### Calculated effective electron mass, band gap, volume per atom and density of crystals that contain indium

The following table summarises effective electron mass, band gap, volume per atom and density for 11 crystals that contain indium. The values were computed in VASP 6.6.1 at the r2SCAN level.

| crystal | structure | electron mass (mₑ) | band gap (eV) | volume per atom (Å³) | density (g/cm³) |
|---|---|---|---|---|---|
| Ga2In2SbAsP2 | Pm | 0.063 | 0.32 | 25.608 | 5.1 |
| AlGaIn2Sb2As2 | P-4m2 | 0.035 | 0.35 | 28.625 | 5.2 |
| AlIn5As6 | Pmm2 | 0.031 | 0.40 | 27.447 | 5.3 |
| Y2In3N5 | Immm | 0.103 | 0.69 | 13.512 | 7.3 |
| In4CdP4S | R3m | 0.084 | 0.92 | 25.711 | 4.7 |
| ScIn3N4 | Cm | 0.152 | 1.05 | 15.347 | 6.0 |
| Al2Ga3InAs5P | Cm | 0.079 | 1.12 | 23.260 | 4.7 |
| AlIn3N4 | R-3m | 0.139 | 1.28 | 11.558 | 7.7 |
| GaInCdS4 | Ama2 | 0.230 | 1.68 | 24.812 | 4.1 |
| GaInS3 | Cc | 0.261 | 1.82 | 24.550 | 3.8 |
| LaInO3 | Pnma | 0.472 | 3.48 | 14.104 | 7.1 |

On the whole, the band gap is larger where the effective electron mass is larger, although the tendency is not strict. An exception is seen for Ga2In2SbAsP2 and AlIn5As6: Ga2In2SbAsP2 has the larger effective electron mass of the two (0.063 mₑ against 0.031 mₑ), yet its band gap is smaller (0.32 eV against 0.40 eV). Averaged over the 4 crystals that contain arsenic, the band gap is 0.55 eV. For the remaining crystals the average is 1.56 eV.